### Density of states near the Fermi level and volume per atom computed for crystals that contain zirconium

We used VASP with PBE+D3(BJ) to calculate the density of states near the Fermi level and volume per atom of 18 crystals that contain zirconium, and the table summarizes what came out. Unlike the other columns, the mean atomic mass comes straight from the chemical formula and was not calculated.

\begin{tabular}{lrrr}
\hline
crystal & mean atomic mass (u) & DOS within 0.2 eV of the Fermi level (states/eV per atom) & volume per atom (Å³) \\
\hline
ZrMo2S6 (Cm) & 52.8 & 0.60 & 18.3 \\
ZrTiSe2S2 (P-3m1) & 60.2 & 0.16 & 20.9 \\
ZrPdWS6 (Cm) & 63.8 & 0.18 & 18.5 \\
ZrTaS4 (P-6m2) & 66.7 & 0.44 & 20.1 \\
ZrTaS4 (P2/m) & 66.7 & 0.34 & 19.9 \\
ZrMoTeS3 (P3m1) & 68.5 & 0.62 & 20.4 \\
ZrSnSe2S2 (Cm) & 72.0 & 0.19 & 23.9 \\
ZrMoSe4 (Cm) & 83.8 & 0.57 & 21.4 \\
ZrPtSe2S2 (P-3m1) & 84.7 & 0.12 & 21.0 \\
LaZrBr2 (R3m) & 97.5 & 1.12 & 28.8 \\
ZrTeSe (P-6m2) & 99.3 & 0.43 & 26.7 \\
ZrHfTaSe6 (Cm) & 102.7 & 0.32 & 23.0 \\
ZrTiTe4 (P2/m) & 108.2 & 0.38 & 26.8 \\
ZrWTe2Se2 (P2/m) & 114.7 & 0.56 & 23.6 \\
ZrHf2Te3Se3 (Cm) & 118.7 & 0.21 & 26.7 \\
ZrHfVTe6 (Cm) & 120.7 & 0.58 & 27.1 \\
ZrHfNbTe6 (Cm) & 125.4 & 0.53 & 27.0 \\
ZrPt2Te5Se (P3m1) & 133.2 & 0.31 & 25.3 \\
\hline
\end{tabular}

The largest volume per atom in the table belongs to LaZrBr2, at 28.8 Å³, while ZrMo2S6 has the smallest, at 18.3 Å³. On the whole, crystals with a larger volume per atom also tend to have a higher mean atomic mass, although the trend is not without exceptions. LaZrBr2 and ZrPt2Te5Se go against this tendency: with a volume per atom of 28.8 Å³, LaZrBr2 exceeds ZrPt2Te5Se (25.3 Å³) in this respect, yet its mean atomic mass, 97.5 u, is lower than that of ZrPt2Te5Se, 133.2 u. A further case is ZrTeSe compared with ZrWTe2Se2: the volume per atom of ZrTeSe is larger (26.7 Å³ against 23.6 Å³), and still its mean atomic mass of 99.3 u is lower than the 114.7 u found for ZrWTe2Se2. Taken as a group, the 8 crystals that contain sulfur average 20.4 Å³ in volume per atom, against 25.6 Å³ for all other entries. Although the volume per atom is almost identical for ZrSnSe2S2 (23.9 Å³) and ZrWTe2Se2 (23.6 Å³), the mean atomic mass is 72.0 u for the former and 114.7 u for the latter.